Below are the shortest interatomic distances of 11 crystals of space group F-43m. They were calculated, not measured. The method was PBEsol, and the program was the unnamed code. The mean atomic mass is not a result of the calculations. It follows from the formula.

```
crystal   mean atomic mass (u)  shortest distance (Å)
Ta4GaSe8                 109.6                   2.43
Nb4GaSe8                  82.5                   2.43
HfZrFe4                   82.2                   2.44
Cu2Se                     68.7                   2.46
ZrCu5                     68.2                   2.38
GaMo4S8                   54.6                   2.28
V4GeS8                    41.0                   2.25
V4GaS8                    40.8                   2.26
Be5Au                     40.3                   2.14
ZnSO4                     26.9                   1.47
CsBH4                     24.6                   1.24
```

Where the shortest interatomic distance is larger, the mean atomic mass is mostly higher too. Cu2Se does not fit this pattern when set beside Ta4GaSe8. Its shortest interatomic distance is larger, 2.46 Å against 2.43 Å. Its mean atomic mass is lower, 68.7 u against 109.6 u.